**Point defects in crystals that contain magnesium: gap between filled and empty levels and defect formation energy**

This screening covers 12 point defects in crystals that contain magnesium. For each crystal, the gap between filled and empty levels and defect formation energy were computed at the rev-vdW-DF2 level using VASP 6.6.1.

| crystal | crystal structure | defect | gap between filled and empty levels (eV) | defect formation energy (eV) |
|---|---|---|---|---|
| Mg3ICl5 | P31m | Mg-on-Cl antisite (site 1 of 2), cell of 27 atoms | 0.419 | 5.46 |
| MgSnO2 | Pm | O vacancy (site 4 of 6), cell of 23 atoms | 0.231 | 4.23 |
| MgPb3O4 | P4mm | Pb vacancy (site 1 of 3), cell of 31 atoms | 0.000 | 4.11 |
| MgCl2 | CdI2 type | Cu interstitial, cell of 28 atoms | 0.000 | 4.05 |
| Mg2CdSnO4 | Pm | O vacancy (next to 2 Cd, 1 Mg and 1 Sn), cell of 31 atoms | 0.738 | 3.80 |
| MgPbO2 | P4mm | Pb vacancy (site 1 of 3), cell of 23 atoms | 0.000 | 3.50 |
| MgO | rock salt | He interstitial, cell of 33 atoms | 4.943 | 3.38 |
| Mg3H4O5 | P-3m1 | H vacancy (site 1 of 2), cell of 47 atoms | 0.000 | 2.69 |
| MgSn3O4 | I4mm | Sn-on-Mg antisite, cell of 32 atoms | 1.176 | 1.93 |
| MgSnTeS | R3m | Te vacancy, cell of 27 atoms | 0.291 | 1.53 |
| MgIn2Se4 | R-3m | In interstitial, cell of 29 atoms | 0.000 | 1.39 |
| Mg2H2O3 | P-3m1 | O interstitial, cell of 29 atoms | 4.105 | 1.33 |

Gap between filled and empty levels and defect formation energy show no clear relation in this table. Of all crystals listed, the Mg-on-Cl antisite in Mg3ICl5 has the highest defect formation energy (5.46 eV). The O interstitial in Mg2H2O3 has the lowest defect formation energy (1.33 eV). Only neutral defects are included. Their energies assume that atoms are exchanged with the pure elements.